This table covers 7 hydrogen interstitials. Its columns show the maximum shift of a host atom, maximum gap near the Fermi level and defect formation energy. Each value is the result of a calculation with PBE, done in GPAW 26.7.0.

| crystal | crystal structure | defect | max. shift of a host atom (Å) | max. gap near the Fermi level (eV) | defect formation energy (eV) |
|---|---|---|---|---|---|
| AlAs | wurtzite | H interstitial, cell of 37 atoms | 0.5 | 1.55 | 1.802 |
| Si | diamond | H interstitial, cell of 33 atoms | 0.4 | 0.36 | 1.522 |
| Al5GaAs6 | Cm | H interstitial, cell of 37 atoms | 0.5 | 1.02 | 1.694 |
| CaGaGeH | P3m1 | H interstitial, cell of 37 atoms | 0.2 | 0.32 | 1.098 |
| Ge3N4 | I-43d | H interstitial, cell of 29 atoms | 0.1 | 1.48 | 1.363 |
| PbS | rock salt | H interstitial, cell of 33 atoms | 0.3 | 0.20 | 1.327 |
| SiC | zinc blende | H interstitial, cell of 55 atoms | 0.1 | 1.31 | 2.589 |

There is a clear trend. A larger maximum gap near the Fermi level tends to come with a higher defect formation energy. A few crystals may break it. The tendency does not hold for the H interstitial in Ge3N4 and the H interstitial in Al5GaAs6. With 1.48 eV against 1.02 eV, the H interstitial in Ge3N4 has the larger maximum gap near the Fermi level, but with 1.363 eV against 1.694 eV, its defect formation energy is lower. Each defect is neutral. Its energy is given for atoms exchanged with the pure elements.